Lattice parameter c and volume per atom across a set of crystals of space group Amm2

We take 6 crystals of space group Amm2 and compare their lattice parameter c and volume per atom, calculated with mBEEF using VASP 6.6.1.

```
crystal	c (Å)	volume per atom (Å³)
Hf3Nb3B4	8.89	13.2
Zr2TiMoN2	6.92	13.9
PtRu2W	7.72	14.1
Zr2TiTaN2	7.05	14.2
Zr2TiNbN2	7.09	14.3
Zr2HfTiN2	7.23	14.8
```

In this table, lattice parameter c and volume per atom show no clear relation. Zr2HfTiN2 has the largest volume per atom in the table, 14.8 Å³, while Hf3Nb3B4 has the smallest, 13.2 Å³.